### Calculated values of degree of spin polarisation near the Fermi level, Fermi velocity and net spin moment per atom across crystals of space group P3m1

For 9 crystals of space group P3m1, the degree of spin polarisation near the Fermi level, Fermi velocity and net spin moment per atom were calculated with PBE using Quantum ESPRESSO, and the results are collected in the table below. All structures were first relaxed with PBEsol and then used unchanged in the calculations.

```
crystal  degree of spin polarisation (%)  mean Fermi velocity (×10⁵ m/s)  net moment per atom (μB)
CoCu                                  41                           4.725                     0.802
CoCuPt                                63                           3.763                     0.654
MnWAsP                                 2                           3.475                     0.474
CoNiCu                                68                           3.126                     0.738
CoNiPd                                72                           3.103                     0.937
InCoAu2                               66                           2.848                     0.389
Co2NiRu                               30                           2.787                     0.838
Co2NiIr                               22                           2.625                     1.087
AlCo                                  48                           2.449                     0.625
```

CoCu tops the table for Fermi velocity with 4.725 ×10⁵ m/s, while AlCo comes last with 2.449 ×10⁵ m/s. The net spin moment per atom does not appear to follow the Fermi velocity in any consistent way here. The 3 crystals that contain copper have a mean Fermi velocity of 3.871 ×10⁵ m/s, compared with 2.881 ×10⁵ m/s for the rest.